The table lists the formation energy, volume per atom and effective hole mass of 12 crystals of space group C2/m. The values were calculated with PBEsol in VASP.

| crystal | formation energy (eV/atom) | volume per atom (Å³) | hole mass (mₑ) |
|---|---|---|---|
| SnPb5Te6 | −0.357 | 33.1 | 0.092 |
| NaTlSb2Te4 | −0.320 | 31.7 | 0.151 |
| La2AlCu3O6 | −2.183 | 14.7 | 2.281 |
| Li2LaAlO4 | −2.542 | 12.6 | 1.321 |
| La2Sc8AlInN12 | −1.581 | 12.3 | 0.490 |
| LiNbO3 | −2.630 | 11.9 | 1.473 |
| YSc4AlIn2N8 | −1.309 | 11.6 | 0.479 |
| Hf2SiGeO8 | −2.854 | 10.5 | 1.690 |
| Sc2AlGaN4 | −1.381 | 10.0 | 0.578 |
| MgZn3W4N8 | −0.594 | 9.8 | 0.577 |
| SiGe2SnO8 | −1.995 | 9.6 | 1.338 |
| Zn3Si2GeN6 | −0.319 | 8.9 | 0.735 |

Of the crystals in the table, Zn3Si2GeN6 has the highest formation energy, at −0.319 eV/atom. Hf2SiGeO8 has the lowest, at −2.854 eV/atom. Most crystals with a larger effective hole mass show a lower formation energy. The tendency does not hold for Zn3Si2GeN6 and YSc4AlIn2N8. The effective hole mass of Zn3Si2GeN6 is larger: 0.735 mₑ against 0.479 mₑ. But its formation energy is higher: −0.319 eV/atom against −1.309 eV/atom. La2AlCu3O6 is another exception. Its effective hole mass of 2.281 mₑ is larger than that of LiNbO3 (1.473 mₑ), yet its formation energy of −2.183 eV/atom is higher than the −2.630 eV/atom of LiNbO3. The 5 crystals that contain oxygen have a mean formation energy of −2.441 eV/atom. The others have a mean of −0.837 eV/atom.